### Crystals of space group P-3m1: band gaps

Below are 14 crystals of space group P-3m1. The columns give their band gaps. These values come from G0W0@PBE calculations in ABINIT. The crystal structures were relaxed beforehand with PBE. The mean atomic mass is not a calculated result. It follows from the formula.

| crystal | band gap (eV) | mean atomic mass (u) |
|---|---|---|
| CaCd2As2 | 0.6 | 82.95 |
| SrMg2Bi2 | 1.0 | 110.84 |
| CaMg2Sb2 | 1.5 | 66.44 |
| Li2HfN2 | 2.8 | 44.08 |
| CaMg2N2 | 3.0 | 23.34 |
| Al2InN3 | 3.3 | 35.13 |
| CsTlI2 | 4.4 | 147.77 |
| La2SO2 | 4.5 | 68.38 |
| Mg2ZnO3 | 4.7 | 27.00 |
| Y2SO2 | 4.8 | 48.37 |
| CsTlBr2 | 4.9 | 124.27 |
| CsLiI2 | 5.1 | 98.41 |
| CsTlCl2 | 5.6 | 102.05 |
| K3BrCl2 | 7.1 | 44.68 |

The band gap ranges from 0.6 eV to 7.1 eV. The low end is CaCd2As2. The high end is K3BrCl2. There is no clear trend of the mean atomic mass with the band gap in this table. Only one element differs along CsTlCl2 5.6 eV, CsTlBr2 4.9 eV, CsTlI2 4.4 eV. It moves down the periodic table within its group. The band gap goes down each time. Split the table by whether the crystals contain calcium. The 3 that do have a mean band gap of 1.7 eV. The rest have 4.4 eV.